### Table of maximum atomic spin moment and formation energy for crystals that contain manganese

The table lists the maximum atomic spin moment and formation energy of 20 crystals that contain manganese, all calculated with PBE+U in VASP 6.6.1.

| crystal | max. spin moment of an atom (μB) | formation energy (eV/atom) |
|---|---|---|
| MgMnGeO5 (C2/c) | 3.13 | -2.190 |
| Mn2Sn4Sb2O13 (Imm2) | 3.28 | -1.746 |
| Sr4ScMn2O9 (Fmm2) | 3.58 | -2.858 |
| Mg2MnAlO5 (Ima2) | 3.87 | -2.770 |
| Na2Mn2B2O7 (Cc) | 3.89 | -2.278 |
| CsScMn2F10 (Pmma) | 3.95 | -3.170 |
| Sr2MnIn2O6 (I4/mmm) | 4.00 | -2.272 |
| La4Mn3O10 (I4/mmm) | 4.22 | -3.053 |
| MnBi2O4 (P4/ncc) | 4.50 | -1.678 |
| V5MnO9F3 (Amm2) | 4.52 | -2.589 |
| Mn2AgBiO4 (P4/nmm) | 4.53 | -1.405 |
| MnAlGeO4 (Pnma) | 4.56 | -2.216 |
| MnTlCu2F7 (C2/c) | 4.59 | -2.196 |
| Mn2BiSb3O8 (Ama2) | 4.60 | -1.818 |
| CsRb2MnF5 (P4/mbm) | 4.61 | -2.863 |
| MnSiO3 (C2/c) | 4.64 | -2.784 |
| MnCoSi2O6 (C2/c) | 4.64 | -2.623 |
| MnSbPO5 (C2/m) | 4.67 | -2.265 |
| Mn3TlF7 (Imma) | 4.68 | -2.752 |
| GdMn4Cu3O12 (Im-3) | 6.84 | -1.836 |

Of all entries, GdMn4Cu3O12 shows the largest maximum atomic spin moment and MgMnGeO5 the smallest maximum atomic spin moment. Sorting by formation energy leaves the maximum atomic spin moment without a recognisable pattern.